This table contains 9 sheets that contain selenium. Their electron affinity and ionisation energy were computed with LAK in VASP 6.6.1. Prior to these calculations, the structures were relaxed with PBE+D3(BJ).

| crystal | form | electron affinity (eV) | ionisation energy (eV) |
|---|---|---|---|
| Mo2Se3S | 2 layers | 4.220 | 5.594 |
| Bi2TeSe2 | parallel, Se over Te | 4.498 | 5.704 |
| InSe | 4 layers | 3.786 | 5.707 |
| HfSe2 | single layer | 4.815 | 5.867 |
| GaSe | turned 180°, Se over Ga | 3.536 | 5.777 |
| WSeS | 2 layers | 4.234 | 5.814 |
| SnSe2 | 4 layers | 5.086 | 6.232 |
| MoSe2 | 5 layers | 4.079 | 5.082 |
| GeSn2Se6 | 2 layers | 5.282 | 6.163 |

- The largest electron affinity in the table is found for GeSn2Se6 (5.282 eV), the smallest for GaSe (3.536 eV).
- Crystals with a larger electron affinity tend to have a higher ionisation energy as well.
- An exception is formed by Mo2Se3S and GaSe: Mo2Se3S has the larger electron affinity (4.220 eV against 3.536 eV), yet its ionisation energy is lower (5.594 eV against 5.777 eV).